Results for crystals that contain lead: volume per atom and density

For 19 crystals that contain lead, the volume per atom and density were calculated with LDA using CP2K, and the results are collected in the table below. The mean atomic mass is derived from the formula alone and is included for reference.

```
crystal	volume per atom (Å³)	density (g/cm³)	mean atomic mass (u)
CaTi2PbO6 (P4mm)	11.6	6.281	43.90
Ge3PbO8 (C2/m)	10.0	7.649	46.09
CdPbO3 (R-3c)	13.9	8.783	73.52
MgPbAsP (I2_12_12_1)	26.5	5.284	84.35
Ge2Pb3S5 (R-3m)	22.0	6.990	92.72
SnPbP2 (P3m1)	29.0	5.553	96.96
Sn3Pb3SeS5 (Cm)	24.3	6.929	101.42
Ni3Pb2Se2 (R-3m)	17.4	10.221	106.92
CsPbBr3 (cubic perovskite)	38.1	5.052	115.96
PbS (rock salt)	24.5	8.116	119.63
SnPb2TeS2 (Imm2)	26.6	7.542	120.80
SnPbSe2 (Pmm2)	26.5	7.594	120.96
Pb5TeS4 (I4/m)	26.1	8.235	129.18
SnPb4Se5 (R-3m)	26.7	8.333	134.24
PbSb2Te4 (R-3m)	31.6	7.214	137.30
SnPbTe2 (Pmm2)	31.4	7.683	145.28
Pb2TeSe (P4/mmm)	29.6	8.711	155.24
Pb2TeSe (C2/m)	29.5	8.751	155.24
PbBi2Te4 (I-4m2)	34.4	7.819	162.22
```

The largest volume per atom in the table belongs to CsPbBr3, at 38.1 Å³, and the smallest to Ge3PbO8, at 10.0 Å³. Crystals with a larger volume per atom generally have a higher mean atomic mass as well, although the trend is not without exceptions. Compare SnPbP2 with Pb5TeS4: the former has the larger volume per atom, at 29.0 Å³ against 26.1 Å³, but its mean atomic mass of 96.96 u is lower than the 129.18 u of Pb5TeS4. A second departure from the trend is found for CsPbBr3 and SnPb4Se5. Although the volume per atom of CsPbBr3 is larger (38.1 Å³ compared with 26.7 Å³), its mean atomic mass is lower, at 115.96 u against 134.24 u for SnPb4Se5.